PET-OMAD-S calculations in UPET gave the surface energy and mean nearest-neighbour distance listed here for 15 films with (11-20) faces.

```
crystal,crystal structure,film,surface energy (J/m²),mean nearest-neighbour distance (Å)
MoSi2(11-20),P6_222,8.4 Å,2.279,2.5038
LiCoO2(11-20),P6_3mc,5.7 Å,2.131,1.8389
LiHfGa(11-20),P-6m2,11.0 Å,1.334,2.5901
InAg2Au(11-20),P3m1,6.0 Å,0.751,2.7251
KLuS2(11-20),R-3m,6.0 Å,0.736,2.7113
BaCuP(11-20),P6_3/mmc,4.2 Å,0.692,2.4820
In2PN(11-20),P3m1,5.7 Å,0.651,2.2080
Ga3SbAsP(11-20),P3m1,6.1 Å,0.603,2.4254
CdSnP2(11-20),P3m1,6.2 Å,0.559,2.4748
SrCaTeS(11-20),R3m,4.4 Å,0.556,2.7584
Ga2SbP(11-20),R3m,8.3 Å,0.533,2.4156
Ga3In2SbAs4(11-20),R3m,8.4 Å,0.510,2.5004
Ge3TeSeS(11-20),P3m1,5.9 Å,0.478,2.4913
ZnS(11-20),wurtzite,7.7 Å,0.454,2.2624
ZnCdTe2(11-20),R3m,4.5 Å,0.230,2.6161
```

SrCaTeS(11-20) tops the table in mean nearest-neighbour distance with 2.7584 Å, while LiCoO2(11-20) is at the bottom with 1.8389 Å. There is no clear link between mean nearest-neighbour distance and surface energy here. MoSi2(11-20) and Ga3In2SbAs4(11-20) have nearly the same mean nearest-neighbour distance (2.5038 Å and 2.5004 Å) but clearly different surface energy: 2.279 J/m² against 0.510 J/m².